Calculated band gap, effective electron mass and effective hole mass of crystals of space group I-4m2

Listed below are 9 crystals of space group I-4m2 with their band gap, effective electron mass and effective hole mass, as obtained from LDA calculations in SIESTA 5.4.2. The calculations used structures previously relaxed with PBEsol.

| crystal | band gap (eV) | electron mass (mₑ) | hole mass (mₑ) |
|---|---|---|---|
| ZrHfGe2O8 | 4.096 | 0.513 | 2.25 |
| Al2BP3 | 0.733 | 0.329 | 0.33 |
| Ga5In2N7 | 0.894 | 0.109 | 0.28 |
| Al2InAs2P | 1.205 | 0.106 | 0.20 |
| Ga5SbP4 | 0.715 | 0.141 | 0.16 |
| Al2InAs3 | 0.969 | 0.069 | 0.15 |
| Al3Ga2SbAs4 | 0.837 | 0.071 | 0.15 |
| Al2InSbAs2 | 0.638 | 0.065 | 0.13 |
| Al2InSb3 | 0.695 | 0.047 | 0.11 |

- Of all entries, ZrHfGe2O8 has the largest band gap, 4.096 eV, and Al2InSbAs2 the smallest band gap, 0.638 eV.
- A larger band gap mostly goes with a larger effective hole mass in this set.
- Against the trend, Al2InAs3, although its band gap (0.969 eV) is larger than that of Al2BP3 (0.733 eV), has an effective hole mass of 0.15 mₑ, which is smaller than the 0.33 mₑ of Al2BP3.
- Mean band gap: 0.846 eV for the 6 crystals that contain aluminium, 1.902 eV for the rest.